# Calculated values of mean nearest-neighbour distance and surface energy across films that contain hafnium

This table summarises the mean nearest-neighbour distance and surface energy of 9 films that contain hafnium. Each value comes from a PET-MAD-S 1.6 calculation run in UPET.

```
crystal          crystal structure    film  mean nearest-neighbour distance (Å)  surface energy (J/m²)
HfSn(11-20)                   R-3m   6.4 Å                                 2.96                   1.32
Zr2HfTi2N5(110)             I4/mmm   4.5 Å                                 2.14                   1.52
HfSiC2(11-20)               P6_3mc   6.6 Å                                 1.90                   1.56
Zr2Hf3N5(100)                 C2/m   9.3 Å                                 2.15                   2.62
HfIr3(111)              Cu3Au type   4.6 Å                                 2.67                   2.71
HfSi(100)                     Pnma   6.8 Å                                 2.53                   2.76
Hf4CdPd(100)                  C2/m  11.8 Å                                 2.88                   2.78
ZrHfC2(11-20)                 R-3m   9.9 Å                                 2.23                   3.60
Hf4TiC5(100)                  C2/m   4.6 Å                                 2.11                   4.36
```

There is no obvious connection between the surface energy and the mean nearest-neighbour distance of these crystals. The mean nearest-neighbour distance ranges from 1.90 Å for HfSiC2(11-20) to 2.96 Å for HfSn(11-20).